**Linear thermal expansion coefficient at 300 K and mean nearest-neighbour distance for crystals that contain nitrogen**

The table gives linear thermal expansion coefficient at 300 K and mean nearest-neighbour distance for 6 crystals that contain nitrogen, calculated with PBE in Quantum ESPRESSO 7.5.

| crystal | structure | linear thermal expansion at 300 K (×10⁻⁶/K) | mean nearest-neighbour distance (Å) |
|---|---|---|---|
| BN | zinc blende | 1.80 | 1.57 |
| BN | wurtzite | 1.82 | 1.57 |
| B2AsN | P-4m2 | 6.20 | 1.79 |
| ScN | rock salt | 8.43 | 2.26 |
| ScInN2 | P4/mmm | 11.31 | 2.30 |
| Sc4SN3 | Pm-3m | 14.64 | 2.35 |

The mean nearest-neighbour distance and the linear thermal expansion coefficient at 300 K broadly rise together in this table. Mean linear thermal expansion coefficient at 300 K: 3.27 ×10⁻⁶/K for the 3 crystals that contain boron, 11.46 ×10⁻⁶/K for the rest. At the top of the range in linear thermal expansion coefficient at 300 K stands Sc4SN3, with 14.64 ×10⁻⁶/K. At the bottom stands BN (zinc blende), with 1.80 ×10⁻⁶/K.